## Table of minimum direct gap, density and volume per atom for crystals that contain aluminium

This table collects calculated minimum direct gap, density and volume per atom for 19 crystals that contain aluminium. The method throughout is PBEsol, and the program is Quantum ESPRESSO 7.5. The mean atomic mass is not a result of the calculations. It follows directly from the chemical formula.

| crystal | structure | minimum direct gap (eV) | mean atomic mass (u) | density (g/cm³) | volume per atom (Å³) |
|---|---|---|---|---|---|
| ScAlBN3 | P3m1 | 2.7 | 21 | 3.42 | 10.1 |
| Al3BSb4 | P-4m2 | 0.2 | 72 | 4.60 | 26.1 |
| AlInP2 | I-42d | 1.6 | 51 | 3.73 | 22.7 |
| Al5GaAs6 | P-4m2 | 1.3 | 55 | 3.96 | 22.9 |
| AlGaInN3 | Cc | 1.7 | 42 | 5.75 | 12.2 |
| AlGa3In2As6 | Cm | 0.2 | 76 | 5.18 | 24.5 |
| ScAl2InN4 | P-42m | 2.6 | 34 | 4.49 | 12.5 |
| AlGaCu2O4 | C2/m | 1.6 | 36 | 5.74 | 10.4 |
| Al2GaN3 | Imm2 | 3.2 | 28 | 4.25 | 10.8 |
| AlBP2 | Pmn2_1 | 0.5 | 25 | 2.67 | 15.5 |
| AlCl3 | R-3c | 3.3 | 33 | 2.77 | 20.0 |
| Al3GaSb4 | Cm | 0.8 | 80 | 4.57 | 28.9 |
| LaAlO3 | P-6m2 | 2.2 | 43 | 4.33 | 16.4 |
| Ga3AlN4 | R-3m | 1.6 | 37 | 6.63 | 9.1 |
| GaAl3As4 | Pm | 1.1 | 56 | 4.09 | 22.8 |
| Al2HgS4 | I-4 | 2.1 | 55 | 4.11 | 22.1 |
| ScAlInN3 | I4mm | 0.9 | 38 | 5.83 | 10.9 |
| YAlIn2N4 | Pmm2 | 0.4 | 50 | 6.88 | 12.1 |
| Al3Sb2As | Imm2 | 1.1 | 67 | 4.11 | 26.9 |

Among these crystals the volume per atom is largest for Al3GaSb4 and smallest for Ga3AlN4, with values of 28.9 Å³ and 9.1 Å³. Broadly, the mean atomic mass follows the volume per atom: a larger volume per atom mostly goes with a higher mean atomic mass. One exception is AlBP2. Its volume per atom is larger than that of Ga3AlN4 (15.5 Å³ against 9.1 Å³), yet its mean atomic mass is lower (25 u against 37 u).